# Maximum zone-centre phonon frequency without LO shift, minimum optical phonon frequency, density and shear modulus in a set of crystals of three elements

The table lists the maximum zone-centre phonon frequency without LO shift, minimum optical phonon frequency, density and shear modulus of 9 crystals of three elements, calculated with r2SCAN in the unnamed code.

| crystal | max. phonon at Γ, no LO shift (cm⁻¹) | min. optical phonon at Γ (cm⁻¹) | density (g/cm³) | shear modulus (GPa) |
|---|---|---|---|---|
| BaSiO3 (cubic perovskite) | 531 | −130 | 6.507 | 137.74 |
| LuWO4 (Cmmm) | 819 | 52 | 9.341 | 84.21 |
| LuIn3C3 (P6_3/mmc) | 619 | 42 | 8.252 | 81.79 |
| ScIn3C3 (P6_3/mmc) | 645 | 52 | 6.526 | 74.46 |
| Y3InN (Pm-3m) | 404 | 113 | 5.902 | 69.75 |
| LaWO4 (Cmmm) | 801 | −83 | 7.409 | 51.50 |
| In3AsN2 (I-4m2) | 486 | 63 | 6.445 | 32.77 |
| GaIn6Sb7 (R3) | 198 | 47 | 5.585 | 23.45 |
| KLuTe2 (R-3m) | 148 | 87 | 5.655 | 20.58 |

The density and the shear modulus tend to rise together: a higher density usually goes with a higher shear modulus. LuIn3C3 goes against this tendency: its density is higher than that of BaSiO3 (8.252 g/cm³ against 6.507 g/cm³), yet its shear modulus is lower (81.79 GPa against 137.74 GPa). A similar density does not mean a similar shear modulus here: BaSiO3 and ScIn3C3 have 6.507 g/cm³ and 6.526 g/cm³, but 137.74 GPa and 74.46 GPa. BaSiO3 has the highest shear modulus in the table, 137.74 GPa, and KLuTe2 has the lowest, 20.58 GPa. In the phonon table, negative frequencies stand for imaginary frequencies. They show that the structure is not stable in this form.